Minimum direct gaps for crystals that contain aluminium: calculated values

Here we have 15 crystals that contain aluminium. Their minimum direct gaps were computed with PBEsol, using GPAW. Before these calculations, the crystal structures were relaxed with a different method, PBE. The mean atomic mass column is not a result of the calculations but follows from the formula.

| crystal | structure | mean atomic mass (u) | minimum direct gap (eV) |
|---|---|---|---|
| AlHO2 | Pnma | 15.0 | 5.487 |
| AlBPN | P3m1 | 20.7 | 1.257 |
| MgZnAl4O8 | F-43m | 23.3 | 4.213 |
| Al3GaO6 | R3 | 24.7 | 4.543 |
| Al4InBN6 | P3m1 | 26.5 | 1.236 |
| ScZn2Al3O8 | Cm | 27.5 | 2.712 |
| AlGaO3 | R3c | 28.9 | 3.668 |
| SrZrAl2O6 | R32 | 32.9 | 3.421 |
| SrAl2SnO6 | R32 | 35.6 | 0.658 |
| BaZrAl2O6 | R32 | 37.9 | 3.050 |
| Al2AsP | R3m | 40.0 | 2.033 |
| Y3AlN4 | P-43m | 43.7 | 0.636 |
| AlTlO2 | Fd-3m | 65.8 | 2.328 |
| AlCo4CuSe8 | F-43m | 68.4 | 0.308 |
| AlIn3SbP3 | Pmm2 | 73.3 | 0.279 |

Of all entries, AlHO2 has the largest minimum direct gap, at 5.487 eV, and AlIn3SbP3 the smallest, at 0.279 eV. As a rule, crystals with a higher mean atomic mass here have a smaller minimum direct gap, though not every pair follows it.

The tendency does not hold for AlGaO3 and AlBPN. The mean atomic mass is 28.9 u for AlGaO3 and 20.7 u for AlBPN, while the minimum direct gap is 3.668 eV and 1.257 eV respectively, so the minimum direct gap of AlGaO3 is larger. A further counterexample: BaZrAl2O6 has a higher mean atomic mass than Al4InBN6, 37.9 u compared with 26.5 u, and still its minimum direct gap (3.050 eV) is larger than that of Al4InBN6 (1.236 eV). Averaged over the 9 crystals that contain oxygen, the minimum direct gap is 3.342 eV, compared with 0.958 eV for the rest.

Calculations of this kind don't tell us whether all of these crystals can be made. Some of them exist only on paper.